Crystals that contain sulfur compared by minimum direct gap and volume per atom

This table covers 20 crystals that contain sulfur. Its columns give the minimum direct gap and volume per atom, computed with r2SCAN using VASP 6.6.1. The mean atomic mass is not a calculated result. It follows directly from the formula.

```
crystal     structure  minimum direct gap (eV)  volume per atom (Å³)  mean atomic mass (u)
Be4Se3S         P-43m                    3.060                 16.52                    38
Ge2SnS2O4          P1                    2.286                 17.87                    44
Ga2S3            C2/m                    1.052                 19.48                    47
ZrS2           Pca2_1                    1.466                 20.20                    52
Zr3HfS8          Amm2                    1.264                 20.67                    59
Zn8Se3S5         P3m1                    2.028                 20.71                    58
HfPt2SnS8        C2/m                    1.159                 21.73                    79
Zn2CdSeS2       I-4m2                    1.819                 22.48                    64
HfCuAgHgS4        I-4                    0.976                 22.73                    85
LaTa2AlS8          C2                    1.241                 23.01                    65
AlTlAg2S4         I-4                    0.874                 23.34                    72
Y2Tl2S3O           Pm                    2.169                 24.67                    87
Cd2HgS3         I-4m2                    0.882                 25.69                    87
In4CdP4S          R3m                    0.918                 25.71                    73
CdHgS2             Cm                    0.649                 25.82                    94
Mg2CdSe2S      Cmc2_1                    2.723                 25.83                    59
Cd5Hg3SeS7       P3m1                    0.446                 26.14                    92
Pb10SeS9         C2/m                    0.686                 26.93                   122
Cd3Se2S        Cmc2_1                    1.256                 27.73                    88
Cd5TeSe3S        Imm2                    0.902                 29.36                    96
```

Be4Se3S has the largest minimum direct gap here, 3.060 eV. Cd5Hg3SeS7 has the smallest, 0.446 eV. Now compare the mean atomic mass with the minimum direct gap. Crystals whose mean atomic mass is higher mostly have a smaller minimum direct gap. This is a tendency, not a strict rule. Not every pair follows this. For Y2Tl2S3O, the mean atomic mass is 87 u, above the 47 u of Ga2S3. But the minimum direct gap of Y2Tl2S3O is 2.169 eV, which is larger than the 1.052 eV of Ga2S3. Cd3Se2S and AlTlAg2S4 are another case. Compare the mean atomic mass first: 88 u for Cd3Se2S and 72 u for AlTlAg2S4. So Cd3Se2S has the higher mean atomic mass. Now the minimum direct gap: 1.256 eV for Cd3Se2S and 0.874 eV for AlTlAg2S4. So the minimum direct gap of Cd3Se2S is larger, which goes against the tendency. Take the 4 crystals that contain mercury as one group. Their minimum direct gap averages 0.738 eV. Everything else averages 1.556 eV. A word of caution. Some of these crystals exist only on paper. Calculations of this kind cannot tell whether they can be made.